Listed are 9 films that contain sulfur with their minimum direct gap, electron affinity and ionisation energy, as calculated in CP2K 2026.2 with PBE+D4. These calculations used structures relaxed previously with PBE.

```
crystal           crystal structure    film  minimum direct gap (eV)  electron affinity (eV)  ionisation energy (eV)
CsRbGa2S4(100)                   C2  10.6 Å                     2.34                     2.5                   4.861
BaS2(010)                      C2/c   4.8 Å                     1.94                     3.4                   5.276
Zn5Se3S2(100)                 I-4m2   6.0 Å                     2.04                     3.6                   5.641
MgHg2SeS2(11-20)               P3m1   4.3 Å                     2.14                     3.9                   6.009
Cd5Te2S3(100)                 I-4m2   8.8 Å                     1.15                     4.1                   5.277
CuInS2(110)                   I-42d   5.9 Å                     0.94                     4.2                   5.184
ZnCdHg2S4(010)                   Cm   8.2 Å                     1.25                     4.6                   5.866
Al2CS(11-20)                   R-3m   9.6 Å                     0.48                     4.6                   4.793
Hg2SeS(11-20)                  P3m1   8.7 Å                     0.91                     4.7                   5.631
```

In minimum direct gap, the table spanned 0.48 eV (Al2CS(11-20)) to 2.34 eV (CsRbGa2S4(100)). A tendency showed between minimum direct gap and electron affinity: as one rose, the other mostly fell. The comparison of MgHg2SeS2(11-20) with BaS2(010) ran the other way. With 2.14 eV against 1.94 eV, MgHg2SeS2(11-20) had the larger minimum direct gap, yet its electron affinity of 3.9 eV was larger than the 3.4 eV of BaS2(010).